Each row is one of 13 crystals of space group Amm2, and the columns give its bulk modulus, mean nearest-neighbour distance and Young's modulus as calculated with PET-MAD-S 1.6 using UPET.

```
crystal      bulk modulus (GPa)  mean nearest-neighbour distance (Å)  Young's modulus (GPa)
Ta2MoCN2                  293.7                                 2.06                  420.9
Hf3Ti3Si4                 125.5                                 2.56                  217.1
Na4Au2SbAs                 26.0                                 2.83                   33.9
K4Ag2BiSb                  17.2                                 3.16                   19.7
W3Mo3B2P2                 273.7                                 2.30                  236.6
Th3AlGa2Rh3               111.4                                 2.78                  104.8
Al3SiB5                   161.4                                 1.95                  206.9
Al11Ga                     82.3                                 2.82                   73.4
Ta2Nb3C2N3                258.7                                 2.23                  436.8
AlGaW2B2                  255.5                                 2.17                  387.7
Y4Mg2GeSb3                 53.6                                 2.97                   89.3
TiVSi4                    140.6                                 2.46                  239.7
Ge7C                       70.8                                 2.24                  104.2
```

The Young's modulus ranges from 19.7 GPa for K4Ag2BiSb up to 436.8 GPa for Ta2Nb3C2N3. Compare the bulk modulus and Young's modulus columns: a higher bulk modulus tends to go with a higher Young's modulus. AlGaW2B2 and W3Mo3B2P2 break the rule: W3Mo3B2P2 has a higher bulk modulus (273.7 GPa against 255.5 GPa) and still a lower Young's modulus (236.6 GPa against 387.7 GPa). Take the 3 crystals that contain antimony. Their mean Young's modulus is 47.6 GPa, against 242.8 GPa for the others.